# Computed transverse speed of sound and minimum optical phonon frequency of crystals that contain tungsten

For 13 crystals that contain tungsten, the table reports the transverse speed of sound and minimum optical phonon frequency. These are calculated values: LAMMPS was used with EAM throughout.

```
crystal  structure  transverse speed of sound (km/s)  min. optical phonon at Γ (cm⁻¹)
TaW4Mo3       Cmmm                             2.885                            48.04
TaW6Mo        R-3m                             2.807                           114.50
TiNiWMo      F-43m                             2.672                           179.81
TaW3          Cmmm                             2.621                            78.12
TiTaW2        P4mm                             2.571                           117.42
Ta2W2Mo         Cm                             2.563                            90.77
Ta2W2Mo       I4mm                             2.542                            94.01
TaW3      P4_2/mmc                             2.492                            99.07
TiTa2W3       P2/m                             2.486                            76.33
Ta5W4Mo     P4/mmm                             2.407                            50.23
TaW           Cmmm                             2.406                           100.83
TaFe2W     Heusler                             2.370                           156.35
PtW2      fluorite                             1.397                           144.31
```

TaW4Mo3 has the highest transverse speed of sound in this set, 2.885 km/s, while PtW2 has the lowest, 1.397 km/s. Knowing the transverse speed of sound of a crystal in this set does not tell you much about its minimum optical phonon frequency. For the 6 crystals in the table that contain molybdenum, the transverse speed of sound averages 2.646 km/s, while the remaining crystals average 2.335 km/s. With a transverse speed of sound of 2.406 km/s for TaW and 2.370 km/s for TaFe2W, the two are close in this respect. Their minimum optical phonon frequency, however, differs clearly, at 100.83 cm⁻¹ against 156.35 cm⁻¹.